For 9 crystals that contain titanium I have computed the volume per atom and density with r2SCAN+rVV10, using the unnamed code. The results are collected in the table below. Unlike the other columns, the mean atomic mass requires no calculation of the kind described here, since it is fixed by the formula.

```
crystal            volume per atom (Å³)  mean atomic mass (u)  density (g/cm³)
TiO2 (I4_1/amd)                    11.3                  26.6              3.9
TiAl3 (Pmm2)                       15.9                  32.2              3.4
TiSi2 (Cmcm)                       14.1                  34.7              4.1
Ti2O (CdI2 type)                   12.0                  37.2              5.1
TiS2 (CdI2 type)                   19.3                  37.3              3.2
TiAl (CsCl type)                   15.9                  37.4              3.9
Ti3Al (P-6m2)                      16.9                  42.6              4.2
TiSe2 (CdI2 type)                  22.0                  68.6              5.2
TiTe2 (CdI2 type)                  27.3                 101.0              6.2
```

- The largest volume per atom in the table belongs to TiTe2 and the smallest to TiO2.
- There is a tendency, though not a strict one, for the mean atomic mass to increase with the volume per atom.
- A counterexample: TiAl3 (volume per atom 15.9 Å³, mean atomic mass 32.2 u) and Ti2O (volume per atom 12.0 Å³, mean atomic mass 37.2 u). The volume per atom of TiAl3 is larger, yet its mean atomic mass is lower.
- A steady rise of the volume per atom appears in the series TiS2 19.3 Å³, TiSe2 22.0 Å³, TiTe2 27.3 Å³, in which only one element changes, moving down a group.